**Table of films with (001) faces with their computed density of states near the Fermi level, surface energy and work function**

For 12 films with (001) faces we calculated the density of states near the Fermi level, surface energy and work function with PBEsol in VASP, and the table collects the results.

| crystal | crystal structure | film | DOS within 0.2 eV of the Fermi level (states/eV per atom) | surface energy (J/m²) | work function (eV) |
|---|---|---|---|---|---|
| V(001) | bcc | 7.4 Å | 1.1 | 2.6 | 3.8 |
| LaSb(001) | rock salt | 12.9 Å | 0.1 | 0.6 | 3.9 |
| MgZn2(001) | C2/c | 4.8 Å | 0.4 | 0.6 | 3.9 |
| Zr2N(001) | rutile | 4.9 Å | 1.0 | 2.4 | 3.4 |
| FeCo(001) | Imma | 15.9 Å | 0.8 | 2.6 | 5.0 |
| Hf3C2N(001) | I4/mmm | 20.6 Å | 0.2 | 2.0 | 3.4 |
| ZrTi4N5(001) | Immm | 22.7 Å | 0.4 | 2.9 | 3.0 |
| GaPd2(001) | Pnma | 15.6 Å | 0.4 | 1.7 | 4.6 |
| Ta(001) | bcc | 11.5 Å | 1.1 | 2.8 | 3.9 |
| Ta3V2C5(001) | Immm | 7.7 Å | 0.5 | 3.8 | 4.2 |
| K(001) | bcc | 13.0 Å | 0.8 | 0.1 | 2.2 |
| Ti2Cu(001) | I4/mmm | 10.6 Å | 1.8 | 2.8 | 4.1 |

In this table there is no clear connection between the surface energy and the work function. If we split the table, the 3 crystals that contain nitrogen average 3.3 eV in work function, and the others average 4.0 eV.